Change in volume per atom, distance to the site's neighbours and maximum gap near the Fermi level of chlorine-doped crystals

The table below has 12 chlorine-doped crystals in it. The columns are change in volume per atom, distance to the site's neighbours and maximum gap near the Fermi level. None of it is measured. It all comes from PBEsol runs in the unnamed code.

| crystal | crystal structure | defect | change in volume (%) | mean distance to neighbours (Å) | max. gap near the Fermi level (eV) |
|---|---|---|---|---|---|
| K6Si2O7 | P2_1/c | Cl-doped, cell of 30 atoms | 7.69 | 2.35 | 3.1 |
| BiFeO3 | R3c | Cl-doped, cell of 30 atoms | 6.22 | 2.68 | 0.8 |
| Ni2SiO4 | spinel | Cl-doped, cell of 28 atoms | 4.76 | 2.14 | 0.5 |
| Mg4ZnO5 | Immm | Cl-doped, cell of 50 atoms | 4.31 | 2.38 | 3.0 |
| VAg3O4 | C2/c | Cl-doped, cell of 32 atoms | 3.82 | 2.26 | 0.6 |
| MgCr2O4 | I4_1/amd | Cl-doped, cell of 28 atoms | 3.61 | 2.37 | 1.0 |
| La2O3 | P-3m1 | Cl-doped, cell of 30 atoms | 3.49 | 2.72 | 3.5 |
| SiC | zinc blende | Cl-doped, cell of 54 atoms | 1.89 | 2.34 | 1.1 |
| Mg2Zn2BeS5 | R3m | Cl-doped, cell of 40 atoms | 0.96 | 2.45 | 2.5 |
| Pb2TeSe | R-3m | Cl-doped, cell of 28 atoms | 0.37 | 3.19 | 0.5 |
| ZnTe | wurtzite | Cl-doped, cell of 36 atoms | -0.02 | 2.62 | 1.0 |
| Mg2Zn3Te5 | R3m | Cl-doped, cell of 40 atoms | -0.44 | 2.69 | 1.1 |

In this set of crystals, the maximum gap near the Fermi level and the distance to the site's neighbours don't show a clear connection.